Distance to the site's neighbours and change in volume per atom computed for point defects in crystals that contain tin

This entry recorded the distance to the site's neighbours and change in volume per atom of 13 point defects in crystals that contain tin. All values were calculated at the PET-OMAD-S level with UPET.

```
crystal      crystal structure                                         defect  mean distance to neighbours (Å)  change in volume (%)
Si2Sn                     C2/m                                       8.33% As                            2.599                -0.754
GeSn                      Fmmm  10% Zn, +3% biaxial strain in the (001) plane                            2.816                -0.788
Si3Ge3Sn2                   Cm                                       12.5% As                            2.562                -0.976
SnO2                      Pbcn                                        3.12% F                            2.230                 0.678
CaSnPb2                 P4/mmm                                       12.5% Sr                            3.447                 0.687
Au5Sn                      R32                                         20% Ga                            3.056                 4.016
CuAg5Sn2                    Pm                                       12.5% Pb                            2.990                 1.081
IrSnSe                  P2_1/c                     In-doped, cell of 36 atoms                            2.730                 0.112
CuSn                 NiAs type                                       6.25% In                            2.702                -0.065
Si2GeSn                  P-4m2                     As-doped, cell of 32 atoms                            2.469                 0.266
Sn2TeS                    R-3m                     Cu-doped, cell of 28 atoms                            2.750                -1.870
Sn4Pb2Se3S3                 Pm                      P-doped, cell of 24 atoms                            2.844                -1.865
ZrSn3Te8                  R-3m                                       6.25% As                            2.751                -1.779
```

The change in volume per atom and the distance to the site's neighbours showed no evident connection among these crystals.